Below are the change in volume per atom, maximum atomic spin moment and gap between filled and empty levels of 9 boron-doped crystals. All values come from r2SCAN+rVV10 calculations run in the unnamed code.

```
crystal   crystal structure                     defect  change in volume (%)  max. spin moment of an atom (μB)  gap between filled and empty levels (eV)
Y2Si2O7                C2/m  B-doped, cell of 33 atoms                -1.655                              0.55                                     0.706
Mg2SiO4               P-3m1  B-doped, cell of 42 atoms                -1.449                              0.25                                     0.531
In2Si2O7               C2/m  B-doped, cell of 44 atoms                -1.385                              0.55                                     0.801
InSe               P6_3/mmc  B-doped, cell of 32 atoms                -1.184                              0.30                                     0.000
SnS2                 P6_3mc  B-doped, cell of 24 atoms                -1.029                              0.27                                     0.000
Y2CN2O2            P6_3/mmc  B-doped, cell of 42 atoms                 0.327                              0.20                                     0.000
In2Ge2O7              Fd-3m  B-doped, cell of 44 atoms                 0.470                              0.42                                     0.099
AlWO4                  C2/m  B-doped, cell of 36 atoms                 2.189                              0.29                                     0.606
BaO2                 I4/mmm  B-doped, cell of 24 atoms                 3.555                              0.08                                     0.000
```

Of the crystals, 3 contain silicon. Their mean gap between filled and empty levels is 0.679 eV, compared with 0.117 eV for the remainder. The gap between filled and empty levels and the maximum atomic spin moment tend to rise together: a larger gap between filled and empty levels usually goes with a larger maximum atomic spin moment. The tendency does not hold for B-doped Mg2SiO4 and B-doped InSe. Although the gap between filled and empty levels of B-doped Mg2SiO4, 0.531 eV, is larger than that of B-doped InSe, 0.000 eV, its maximum atomic spin moment of 0.25 μB is smaller than the 0.30 μB of B-doped InSe. Another case runs against the trend: B-doped AlWO4 has a larger gap between filled and empty levels than B-doped In2Ge2O7 (0.606 eV and 0.099 eV), but the maximum atomic spin moment of B-doped AlWO4 is smaller, with 0.29 μB against 0.42 μB.